Calculations with PBE+D4 in CP2K provided the minimum direct gap, lattice parameter a and density of the 17 crystals with the rock-salt structure listed here.

| crystal | minimum direct gap (eV) | a (Å) | density (g/cm³) |
|---|---|---|---|
| KCl | 5.1 | 6.309 | 1.971 |
| AgI | 2.5 | 6.058 | 7.015 |
| BaSe | 2.1 | 6.606 | 4.985 |
| LiF | 8.9 | 4.053 | 2.587 |
| NaBr | 4.1 | 5.956 | 3.235 |
| BaS | 2.2 | 6.385 | 4.323 |
| RbBr | 4.2 | 6.947 | 3.277 |
| SrO | 3.5 | 5.198 | 4.900 |
| LiCl | 6.5 | 5.082 | 2.145 |
| AlN | 5.8 | 4.029 | 4.163 |
| RbF | 5.5 | 5.724 | 3.701 |
| RbI | 3.9 | 7.387 | 3.499 |
| BaO | 2.0 | 5.562 | 5.918 |
| NaCl | 5.0 | 5.667 | 2.132 |
| RbCl | 4.9 | 6.646 | 2.736 |
| LiBr | 5.0 | 5.427 | 3.609 |
| MgTe | 2.1 | 5.941 | 4.811 |

As a tendency, the density is lower for the crystals with a larger minimum direct gap. AlN and NaBr run against this tendency. The minimum direct gap is 5.8 eV for AlN and 4.1 eV for NaBr, but the density of AlN, 4.163 g/cm³, is higher than that of NaBr, 3.235 g/cm³. The comparison of RbF with RbCl likewise departs from the trend: with a larger minimum direct gap of 5.5 eV against 4.9 eV, RbF still has a higher density, 3.701 g/cm³ compared with 2.736 g/cm³.